For 7 crystals of space group Pmc2_1, the maximum zone-centre phonon frequency without LO shift, shear modulus and longitudinal speed of sound were calculated with PBE, using VASP 6.6.1. The results are given in the following table. The column for mean atomic mass is obtained from the formula of each crystal and not from the calculations.

| crystal | max. phonon at Γ, no LO shift (cm⁻¹) | mean atomic mass (u) | shear modulus (GPa) | longitudinal speed of sound (km/s) |
|---|---|---|---|---|
| ZnCdTe2 | 168.6 | 108.25 | 16.73 | 3.3 |
| ZnCdSe2 | 202.1 | 83.93 | 19.32 | 3.8 |
| MgZnSe2 | 280.6 | 61.91 | 19.76 | 4.3 |
| CdZnS2 | 307.2 | 60.48 | 23.20 | 4.6 |
| NbAl3Pt2 | 381.4 | 94.00 | 37.45 | 4.6 |
| NiIrSi2 | 424.1 | 76.77 | 76.81 | 5.5 |
| Ti2NiPtSi2 | 411.9 | 67.61 | 101.35 | 6.3 |

Among these crystals the shear modulus is highest for Ti2NiPtSi2 (101.35 GPa) and lowest for ZnCdTe2 (16.73 GPa). As a tendency, the crystals whose shear modulus is higher also show a higher longitudinal speed of sound. A mean shear modulus of 19.75 GPa is found for the 4 crystals that contain zinc, and one of 71.87 GPa for the others.